Computed minimum direct gaps of crystals of four elements

Below are the minimum direct gaps of 13 crystals of four elements. These were computed, not measured. We used PBE as run in FLEUR. Before these calculations, the structures were relaxed with PBEsol. We did not calculate the mean atomic mass. We read it off the chemical formula.

| crystal | structure | minimum direct gap (eV) | mean atomic mass (u) |
|---|---|---|---|
| LaScAl2O6 | R32 | 3.84 | 33.4 |
| MgHf2ZnO6 | R3 | 4.61 | 54.3 |
| Mg4TeSeS2 | P3m1 | 1.48 | 46.0 |
| KLiZnS2 | I-4m2 | 2.66 | 35.1 |
| AlGa2In2N5 | R-3m | 1.38 | 46.6 |
| Y2ScInN4 | P4mm | 0.42 | 49.2 |
| Sc3Al3In2N8 | Cm | 2.02 | 34.8 |
| Mg2HfSnO6 | P4/mmm | 1.10 | 44.2 |
| GaIn3AsP3 | R3m | 0.15 | 72.8 |
| Mg2HgTe2Se | I-4m2 | 0.83 | 97.2 |
| Zn6CdHgS8 | P3m1 | 0.93 | 60.1 |
| GePb2Te2S | P3m1 | 0.53 | 129.0 |
| Al2GaInN4 | P4/mmm | 2.37 | 36.8 |

Minimum direct gap and mean atomic mass tended to move in opposite directions. A larger minimum direct gap usually came with a lower mean atomic mass. The tendency failed for MgHf2ZnO6 and Sc3Al3In2N8. MgHf2ZnO6 had a larger minimum direct gap (4.61 eV against 2.02 eV). But its mean atomic mass of 54.3 u was higher than the 34.8 u of Sc3Al3In2N8. The same happened with Mg2HgTe2Se and Y2ScInN4. Mg2HgTe2Se had a larger minimum direct gap (0.83 eV for Mg2HgTe2Se, 0.42 eV for Y2ScInN4). But its mean atomic mass was higher, at 97.2 u compared with 49.2 u. Of all the crystals, MgHf2ZnO6 reached the largest minimum direct gap: 4.61 eV. GaIn3AsP3 had the smallest minimum direct gap: 0.15 eV.